### Crystals of three elements: calculated mean nearest-neighbour distance and elastic constant C11

The table below lists the mean nearest-neighbour distance and elastic constant C11 of 15 crystals of three elements, all calculated with CHGNet 0.3.0 in the chgnet package.

| crystal | structure | mean nearest-neighbour distance (Å) | C11 (GPa) |
|---|---|---|---|
| NaCrS2 | P-3m1 | 2.54 | 67.9 |
| Ca3PbO | Pm-3m | 2.65 | 85.3 |
| Mg2SeS | P-4m2 | 2.51 | 61.5 |
| CdCuO2 | P4/mmm | 2.27 | 198.2 |
| Fe3SbO7 | R3m | 1.91 | 126.3 |
| MgZn2O3 | P3m1 | 2.00 | 172.6 |
| PtTeS | F-43m | 2.52 | 46.3 |
| MgCrO3 | cubic perovskite | 2.04 | 152.2 |
| Ba2PbO4 | I4/mmm | 2.30 | 136.6 |
| TaSbO5 | I4mm | 1.92 | 237.5 |
| MoTeS | F-43m | 2.53 | 23.7 |
| MnIn2F4 | I4/mmm | 2.21 | 63.5 |
| InAlN2 | P3m1 | 1.97 | 249.8 |
| CsGeI3 | cubic perovskite | 3.26 | 25.1 |
| NaSbO3 | R-3 | 2.08 | 131.6 |

- The elastic constant C11 is highest for InAlN2 (249.8 GPa) and lowest for MoTeS (23.7 GPa).
- On the whole, the elastic constant C11 is lower in crystals whose mean nearest-neighbour distance is larger, although not in every case.
- Compare CdCuO2 with Fe3SbO7. Although CdCuO2 has the larger mean nearest-neighbour distance (2.27 Å versus 1.91 Å), its elastic constant C11 of 198.2 GPa is higher than that of Fe3SbO7, which is 126.3 GPa.